Below are 10 crystals that contain strontium. The mean nearest-neighbour distance and density in the table come from PET-MAD-S 1.6 calculations run in UPET. The mean atomic mass is not a calculated result. It follows directly from the chemical formula.

| crystal | structure | mean nearest-neighbour distance (Å) | mean atomic mass (u) | density (g/cm³) |
|---|---|---|---|---|
| SrHF | half-Heusler | 2.506 | 35.88 | 3.69 |
| Sr4ZrTi3O12 | Pmmm | 2.109 | 38.86 | 5.16 |
| SrSnO3 | cubic perovskite | 2.199 | 50.87 | 6.30 |
| SrHfMoO6 | F-43m | 2.022 | 50.89 | 6.09 |
| BaSr3Si8 | R32 | 2.691 | 52.07 | 3.64 |
| BaSrMgWO6 | F-43m | 2.121 | 52.91 | 6.83 |
| SrCaGe | Pnma | 3.124 | 66.78 | 3.65 |
| SrPSe3 | P2_1/c | 2.386 | 71.10 | 4.32 |
| Sr2IBrCl2 | R3m | 3.043 | 75.49 | 3.64 |
| SrCaSn2Se6 | Imm2 | 2.758 | 83.89 | 5.01 |

Compare Sr4ZrTi3O12 and BaSrMgWO6: almost equal in mean nearest-neighbour distance (2.109 Å vs. 2.121 Å), yet the density differs clearly (5.16 g/cm³ vs. 6.83 g/cm³). There is a tendency for the density to be lower where the mean nearest-neighbour distance is larger. Compare SrSnO3 with Sr4ZrTi3O12: at 2.199 Å against 2.109 Å, the mean nearest-neighbour distance of SrSnO3 is larger, while its density of 6.30 g/cm³ is higher than the 5.16 g/cm³ of Sr4ZrTi3O12. Split the table into the 4 crystals that contain oxygen and the others: the mean density is 6.09 g/cm³ for the first group and 3.99 g/cm³ for the second.